**Crystals of space group I-42m: calculated band gap and minimum optical phonon frequency**

The following table summarises calculated band gap and minimum optical phonon frequency for 15 crystals of space group I-42m, obtained with PBEsol in the unnamed plane-wave code.

| crystal | band gap (eV) | min. optical phonon at Γ (cm⁻¹) |
|---|---|---|
| LuYAl2O6 | 3.76 | -190 |
| CaTi2PbO6 | 1.86 | -104 |
| SrLaTi2O6 | 0.00 | -41 |
| Zr2HfTiS8 | 0.61 | -36 |
| Cu2HgGeS4 | 0.00 | 45 |
| Cu2HgSnS4 | 0.00 | 45 |
| ZnCu2PbSe4 | 0.00 | 53 |
| Cu2ZnSnSe4 | 0.00 | 56 |
| ZnCd3S4 | 1.19 | 58 |
| BeCd3S4 | 1.63 | 61 |
| MgCu2SnS4 | 0.27 | 71 |
| Cu2ZnSnS4 | 0.00 | 73 |
| Cu3SbS4 | 0.00 | 76 |
| Zr3HfO8 | 4.11 | 84 |
| AlGaCu2S4 | 0.89 | 89 |

No clear relation between the band gap and the minimum optical phonon frequency is apparent in this table. Taking the 4 crystals that contain oxygen as one group, their mean band gap comes to 2.43 eV, against 0.42 eV for all other crystals in the table. Where the table gives a phonon frequency below zero, this is an imaginary frequency rather than a real one. It tells us that the structure, as given, is not stable.